**Computed Debye temperature, Poisson's ratio and shear modulus of crystals that contain antimony**

This page collects 8 crystals that contain antimony together with their Debye temperature, Poisson's ratio and shear modulus, which we calculated with rev-vdW-DF2 using VASP. Note on the columns: the mean atomic mass follows from the formula alone and does not depend on the calculations.

```
crystal,elastic Debye temperature (K),Poisson's ratio,mean atomic mass (u),shear modulus (GPa)
ScNiSb (half-Heusler),397,0.240,75.14,67.9
ScPtSb (half-Heusler),288,0.301,120.60,54.1
ScPdSb (half-Heusler),308,0.306,91.05,46.8
AlGaSbP (Pmm2),335,0.254,62.36,36.4
AlGaSbAs (Pmm2),297,0.254,73.35,33.0
AlSb (wurtzite),276,0.270,74.37,27.7
Sb2TeSe2 (C2/m),204,0.245,105.81,21.9
Sb2Te3Se2 (Cm),126,0.250,112.04,8.4
```

Crystals with a higher shear modulus mostly have a higher Debye temperature as well, although the trend is not strict. One exception to this is ScPtSb, which has a higher shear modulus than AlGaSbP (54.1 GPa against 36.4 GPa), yet its Debye temperature of 288 K is lower than the 335 K of AlGaSbP.

Looking at the Debye temperature, the values span from 126 K for Sb2Te3Se2 to 397 K for ScNiSb. The 3 crystals that contain scandium have a mean Debye temperature of 331 K, while the others average 248 K.